# Volume per atom and band gap in a set of crystals of space group R-3

This table collects calculated volume per atom and band gap for 11 crystals of space group R-3, obtained with HSE06 in the unnamed plane-wave code.

\begin{tabular}{lrr}
\hline
crystal & volume per atom (Å³) & band gap (eV) \\
\hline
CdSiO3 & 10.32 & 4.194 \\
HfCdO3 & 13.19 & 4.565 \\
CdGeO3 & 11.31 & 3.379 \\
InPF6 & 16.02 & 6.003 \\
Lu2CdSiO6 & 11.53 & 4.823 \\
CaTiO3 & 12.06 & 5.475 \\
La2MgMnO6 & 11.56 & 4.016 \\
ZnGeS3 & 20.49 & 1.934 \\
CdSnO3 & 12.99 & 2.837 \\
ZrCdO3 & 13.26 & 4.748 \\
CdPbO3 & 13.92 & 1.262 \\
\hline
\end{tabular}

For these crystals, knowing the band gap says little about the volume per atom. Each step down the group in the series CdSiO3 4.194 eV, CdGeO3 3.379 eV, CdSnO3 2.837 eV, CdPbO3 1.262 eV leads to a lower band gap.